The table below gives the density, volume per atom, maximum zone-centre phonon frequency without LO shift and minimum optical phonon frequency of 8 crystals that contain sulfur, all calculated with vdW-DF-cx in VASP.

```
crystal           density (g/cm³)  volume per atom (Å³)  max. phonon at Γ, no LO shift (cm⁻¹)  min. optical phonon at Γ (cm⁻¹)
SiS2 (CdI2 type)             2.83                18.004                                 565.9                           231.73
MoTeS (R3m)                  6.81                20.782                                 408.3                           161.53
ZrS2 (CdI2 type)             3.90                22.028                                 325.0                           159.11
MgS (wurtzite)               2.06                22.718                                 337.4                            84.48
SnPbSeS (R3m)                6.92                26.213                                 188.9                            55.96
CdSnS2 (P4/mmm)              5.61                21.837                                 198.7                            52.89
Zn2TeS (R3m)                 5.07                23.759                                 293.8                            45.20
CdPbS2 (P4/mmm)              6.92                23.035                                 191.5                            37.05
```

As a tendency, a higher maximum zone-centre phonon frequency without LO shift goes with a higher minimum optical phonon frequency. Not every pair follows the tendency. Zn2TeS has a higher maximum zone-centre phonon frequency without LO shift than SnPbSeS (293.8 cm⁻¹ against 188.9 cm⁻¹), yet its minimum optical phonon frequency of 45.20 cm⁻¹ is lower than the 55.96 cm⁻¹ of SnPbSeS. The maximum zone-centre phonon frequency without LO shift is highest for SiS2 (565.9 cm⁻¹) and lowest for SnPbSeS (188.9 cm⁻¹).